The density and mean nearest-neighbour distance of the 18 crystals of two elements in the following table are calculated values, obtained with PET-OMAD-S as implemented in UPET. The mean atomic mass needs no calculation of the crystal and is obtained from the formula alone.

```
crystal,mean atomic mass (u),density (g/cm³),mean nearest-neighbour distance (Å)
Si2C (C2/m),23,2.878,1.80
TiO2 (P6_222),27,2.255,1.81
ScN (WC type),29,4.282,2.26
GeC (wurtzite),42,5.908,1.97
PdSi4 (Ccce),44,4.830,2.44
Zn3P2 (Pn-3m),52,4.832,2.43
V3Mn (Cmmm),52,7.097,2.43
WO3 (P-42_1m),58,6.907,1.80
SiSe2 (P4_12_12),62,4.090,2.27
Ti2Pd3 (Cmcm),83,9.174,2.62
MoGe (P2_13),84,9.272,2.49
Ge2Sn (P3m1),88,5.484,2.55
In2Ge (antifluorite),101,6.450,2.93
Mo4Te3 (R-3m),110,9.594,2.67
ZnTe5 (Pmna),117,7.051,2.91
Pt2Ge3 (P-3m1),122,11.543,2.57
PtSn4 (Ccce),134,9.505,2.79
TlSe (P6_3/mmc),142,7.317,2.86
```

The mean atomic mass and the mean nearest-neighbour distance tend to rise together: where the mean atomic mass is higher, the mean nearest-neighbour distance is mostly larger too. The tendency does not hold for every pair. WO3 has the higher mean atomic mass (58 u against 29 u for ScN), yet its mean nearest-neighbour distance of 1.80 Å is smaller than that of ScN, at 2.26 Å.